The table below lists the Poisson's ratio, bulk modulus and shear modulus of 12 crystals of space group R3m that contain nitrogen. I calculate all values with MACE-MPA-0 in MACE.

```
crystal     Poisson's ratio  bulk modulus (GPa)  shear modulus (GPa)
Zr2HfNb2N5             0.33                 279               106.62
Ti2Nb2VN5              0.30                 271               127.24
Zr2HfNbN4              0.31                 270               115.83
HfVCN                  0.27                 245               133.02
Sc3AlGaN5              0.26                 212               122.81
YSc3AlN5               0.22                 192               131.57
Zr4N3                  0.33                 182                70.80
Y2ScGaN4               0.30                 173                81.25
MgSiN2                 0.31                 141                61.71
CdGeN2                 0.35                 116                38.58
GaInSbN                0.33                  55                20.58
AlIn3Sb3N              0.36                  51                16.08
```

The Poisson's ratio ranges from 0.22 for YSc3AlN5 up to 0.36 for AlIn3Sb3N. As a rule, though not a strict one, a crystal with a higher Poisson's ratio has a lower shear modulus.

Zr2HfNb2N5 and MgSiN2 go against this: Zr2HfNb2N5 has the higher Poisson's ratio (0.33 against 0.31), yet its shear modulus is higher, 106.62 GPa against 61.71 GPa. The crystals that contain scandium (3 of them) have a mean Poisson's ratio of 0.26, the others one of 0.32.